**Table of degree of spin polarisation near the Fermi level and maximum atomic spin moment for crystals of space group Pm-3m**

For 10 crystals of space group Pm-3m we calculated degree of spin polarisation near the Fermi level and maximum atomic spin moment with WC, using FLEUR, and collected the results in the table. These calculations start from structures that had already been relaxed with PBEsol.

| crystal | degree of spin polarisation (%) | max. spin moment of an atom (μB) |
|---|---|---|
| MnFe3N | 14.7 | 3.43 |
| Fe4N | 34.4 | 2.87 |
| GaFe3P | 24.0 | 1.77 |
| GaFe3O | 58.8 | 1.74 |
| GaFe3B | 66.6 | 1.42 |
| Mn3InC | 38.0 | 1.37 |
| CdCo3N | 42.8 | 1.01 |
| Mn3GaN | 27.3 | 0.90 |
| Co3InN | 29.1 | 0.86 |
| Ce3InO | 21.7 | 0.39 |

- The degree of spin polarisation near the Fermi level ranges from 14.7 % for MnFe3N up to 66.6 % for GaFe3B.
- Knowing the degree of spin polarisation near the Fermi level of a crystal in this table tells little about its maximum atomic spin moment.
- Of the crystals in the table, 4 contain gallium. Their mean degree of spin polarisation near the Fermi level is 44.2 %, and that of the others is 30.1 %.